### Table of formation energies for crystals of space group P2_1/m

Ran 15 crystals of space group P2_1/m in GPAW 26.7.0 with r2SCAN. The table lists the resulting formation energies. Mean atomic mass here is a formula value, not an output of the runs.

```
crystal     mean atomic mass (u)  formation energy (eV/atom)
Nb4CN                       66.3                       -0.79
HfNbSiGe                    93.0                       -0.62
Ta3NbC2                    110.0                       -0.70
Ta4CN                      125.0                       -0.82
InBi                       161.9                        0.04
TiNbSi4                     42.2                       -0.47
Ti2Ni2SiGe                  52.3                       -0.79
Hf2N2O                      80.2                       -2.36
TiTaSi4                     56.9                       -0.40
Hf3CN2                      95.9                       -1.70
ZrTi3Si4                    43.4                       -0.82
TiVSi4                      35.2                       -0.39
YSc2N3                      36.8                       -2.07
YHO2                        30.5                       -2.88
HfTiSiGe                    81.8                       -0.73
```

Checked formation energy against mean atomic mass. No clear relation in this set. 7 crystals contain silicon. Their mean formation energy is -0.60 eV/atom. The others average -1.41 eV/atom. Largest value of formation energy is for InBi (0.04 eV/atom). Smallest is for YHO2 (-2.88 eV/atom).